### Crystals of space group Fm-3m: band gaps

The table lists the band gaps of 10 crystals of space group Fm-3m, as calculated with PBE in CP2K 2026.2. Structures relaxed beforehand with r2SCAN were used. The mean atomic mass is not a calculated result but follows from the formula.

| crystal | mean atomic mass (u) | band gap (eV) |
|---|---|---|
| LiPt7 | 171.6 | 0.00 |
| Ba2NiWO6 | 61.3 | 1.35 |
| Cs2PtCl6 | 74.8 | 1.98 |
| Cs2TiCl6 | 58.5 | 2.25 |
| Cs2RbAsBr6 | 90.6 | 2.88 |
| Sr2MgWO6 | 47.9 | 2.93 |
| Sr2ZrSnO6 | 48.1 | 4.16 |
| Li8ICl7 | 26.9 | 5.00 |
| Rb2SiF6 | 34.8 | 7.49 |
| K2SiF6 | 24.5 | 7.73 |

Crystals with a larger band gap tend to have a lower mean atomic mass. Cs2RbAsBr6 does not follow this tendency. Compared with Ba2NiWO6, it has the larger band gap (2.88 eV against 1.35 eV), but the higher mean atomic mass (90.6 u against 61.3 u). K2SiF6 has the largest band gap of the table, 7.73 eV, and LiPt7 the smallest, 0.00 eV.